**Calculated minimum direct gap, mean nearest-neighbour distance and formation energy of crystals that contain silicon**

This table holds minimum direct gap, mean nearest-neighbour distance and formation energy of 15 crystals that contain silicon, all worked out by calculation in CP2K with PBE.

| crystal | structure | minimum direct gap (eV) | mean nearest-neighbour distance (Å) | formation energy (eV/atom) |
|---|---|---|---|---|
| SiSnC2 | I-42d | 1.44 | 1.98 | 0.343 |
| Si3Ge4Sn | Pmm2 | 0.44 | 2.46 | 0.063 |
| Si4SnC5 | I-4m2 | 1.50 | 1.93 | 0.040 |
| Si3Ge5 | P-43m | 0.54 | 2.44 | 0.035 |
| Si4GeC5 | I-4 | 2.31 | 1.90 | -0.135 |
| HfSiGeSe6 | P2 | 0.57 | 2.37 | -0.337 |
| Si3GeSeN4O | P1 | 3.45 | 1.78 | -0.966 |
| Sr6SiGeO2 | Imm2 | 0.17 | 2.70 | -1.339 |
| SiGeSnPbO8 | P2 | 0.35 | 1.91 | -1.427 |
| SiGeSnO6 | P2 | 2.68 | 1.71 | -1.710 |
| WSiGe2O8 | P3 | 3.40 | 1.72 | -1.845 |
| HfSi2SnO8 | Immm | 2.17 | 1.86 | -2.360 |
| MgSiO3 | R3c | 4.97 | 1.83 | -2.546 |
| ZrSi3O8 | P2/m | 1.23 | 1.84 | -2.598 |
| ZrSiO4 | P2_1/m | 4.15 | 1.75 | -2.898 |

On the whole, the mean nearest-neighbour distance is smaller where the minimum direct gap is larger. Not every pair follows the tendency. MgSiO3 has a larger minimum direct gap than SiGeSnO6 (4.97 eV and 2.68 eV), but its mean nearest-neighbour distance is larger (1.83 Å and 1.71 Å). Likewise for HfSiGeSe6 and SiGeSnPbO8. The minimum direct gap of HfSiGeSe6 is larger (0.57 eV against 0.35 eV), but its mean nearest-neighbour distance is larger (2.37 Å against 1.91 Å).